# Point defects in crystals that contain hafnium, with calculated density of states near the Fermi level, distance to the site's neighbours and change in volume per atom

Listed below are 10 point defects in crystals that contain hafnium. For each, the density of states near the Fermi level, distance to the site's neighbours and change in volume per atom were calculated with PBE, using VASP.

```
crystal	crystal structure	defect	DOS within 0.4 eV of the Fermi level (states/eV per atom)	mean distance to neighbours (Å)	change in volume (%)
Hf2Ti3CN4	R3m	8.33% B	0.32	2.279	1.250
HfNbN2	P-6m2	11.1% W	0.36	2.179	-0.339
ZrHf2Ti2N5	I4/mmm	10% O	0.39	2.266	-0.009
Zr4HfC2N3	R3m	Cl-doped, cell of 30 atoms	0.28	2.600	3.048
HfTiN2	Cmmm	Pb-doped, cell of 24 atoms	0.38	2.430	5.995
Zr4HfN5	R-3m	20% O	0.35	2.351	0.185
Hf5Si3	P6_3/mcm	5% Nb	0.54	3.162	-0.555
Hf5C2N3	R-3m	O-doped, cell of 30 atoms	0.24	2.378	0.221
Zr2HfN3	P-3m1	8.33% Nb	0.28	2.259	-0.720
HfTaNbC3	P-3m1	Sc-doped, cell of 36 atoms	0.28	2.314	-0.052
```

The highest density of states near the Fermi level in the table belongs to Hf5Si3 with 5% Nb, at 0.54 states/eV per atom. The lowest belongs to O-doped Hf5C2N3, at 0.24 states/eV per atom. The change in volume per atom and the density of states near the Fermi level show no clear relation in this table. For the 4 crystals that contain carbon, the density of states near the Fermi level averages 0.28 states/eV per atom. For all others it averages 0.38 states/eV per atom.